This memo reports the elastic constant C44, bulk modulus and band gap of 6 crystals that contain oxygen. All values were calculated with PBEsol using SIESTA.

```
crystal                    C44 (GPa)  bulk modulus (GPa)  band gap (eV)
LiNbO3 (R-3)                    26.3                  88            3.8
MgSnO3 (cubic perovskite)       50.5                 153            0.8
HfSO (P2_13)                    64.8                 157            2.7
SrZr2PbO6 (Fm-3m)               74.1                 169            2.9
SrGe2PbO6 (Fm-3m)              144.5                 169            0.0
HfO2 (fluorite)                 41.8                 244            3.7
```

As a rule, though not without exceptions, the crystals with the higher elastic constant C44 are those with the smaller band gap. One exception is SrZr2PbO6, compared with MgSnO3. Although the elastic constant C44 of SrZr2PbO6 is higher (74.1 GPa against 50.5 GPa), its band gap (2.9 eV) is larger than that of MgSnO3 (0.8 eV). The highest elastic constant C44 in the table belongs to SrGe2PbO6 (144.5 GPa). The lowest belongs to LiNbO3 (26.3 GPa).